**Computed defect formation energy and maximum shift of a host atom for a set of point defects in crystals that contain titanium**

The table lists 11 point defects in crystals that contain titanium with their defect formation energy and maximum shift of a host atom, calculated with PBE+D3(BJ) in the unnamed plane-wave code.

| crystal | crystal structure | defect | defect formation energy (eV) | max. shift of a host atom (Å) |
|---|---|---|---|---|
| TiCl3 | R-3 | H interstitial, cell of 33 atoms | 0.5 | 0.3 |
| TiNbS4 | P-6m2 | Nb-on-Ti antisite, cell of 24 atoms | 0.6 | 0.0 |
| Hf4TiSe8S2 | P3m1 | Ti-on-Hf antisite (site 1 of 4), cell of 45 atoms | 0.7 | 0.1 |
| TiBr3 | R-3 | Ti-on-Br antisite, cell of 32 atoms | 1.2 | 0.4 |
| TiMoTe2Se2 | P3m1 | Te vacancy (next to 3 Ti), cell of 23 atoms | 1.2 | 0.7 |
| TiSnS4 | P-3m1 | S vacancy (next to 3 Sn), cell of 23 atoms | 1.7 | 1.2 |
| TiPtSe4 | P-3m1 | Se vacancy (site 2 of 4), cell of 35 atoms | 1.8 | 0.1 |
| ZrTi2Se5S | P3m1 | Se interstitial, cell of 37 atoms | 2.1 | 0.3 |
| TiPtS4 | P-3m1 | Ti-on-S antisite (next to 3 Ti), cell of 24 atoms | 3.1 | 0.1 |
| Zr3TiSe7S | P3m1 | Se vacancy (site 3 of 7), cell of 35 atoms | 3.1 | 0.3 |
| LiTi3S6 | P-3m1 | S vacancy (site 3 of 3), cell of 39 atoms | 3.9 | 0.1 |

In this set, the maximum shift of a host atom and the defect formation energy appear unrelated. The S vacancy in LiTi3S6 has the highest defect formation energy (3.9 eV) and the H interstitial in TiCl3 the lowest defect formation energy (0.5 eV). The defects are neutral, and their energies are for atoms exchanged with the pure elements.